For 12 crystals of space group Pnma, the band gap on the k-point mesh and volume per atom were calculated with PBE+U using VASP. The results are collected in the following table. Gaps under 0.1 eV are given as zero. The mean atomic mass in the table is not a calculated result but follows directly from the chemical formula.

```
crystal	gap on the k-point mesh (eV)	volume per atom (Å³)	mean atomic mass (u)
CaCr2O4	2.78	10.74	29.72
MnPbCO4	2.23	14.49	48.31
LiGdO2	4.38	13.25	49.05
TbNiO3	0.00	11.04	53.12
ErNiO3	0.00	10.77	54.79
LuNiO3	0.00	10.51	56.33
EuZn3Cu2	0.00	18.19	79.20
EuMgGe	0.00	25.38	82.97
EuRuGe2	0.00	20.86	99.57
Nd2EuFeGe2	0.00	25.93	106.92
Gd3RhSiGe	0.00	23.70	112.56
Gd2AuAs3	0.00	23.05	122.71
```

As a rule, though not without exceptions, a larger volume per atom is accompanied by a higher mean atomic mass. Against this tendency, MnPbCO4 has a larger volume per atom than LuNiO3 (14.49 Å³ and 10.51 Å³) but a lower mean atomic mass (48.31 u and 56.33 u).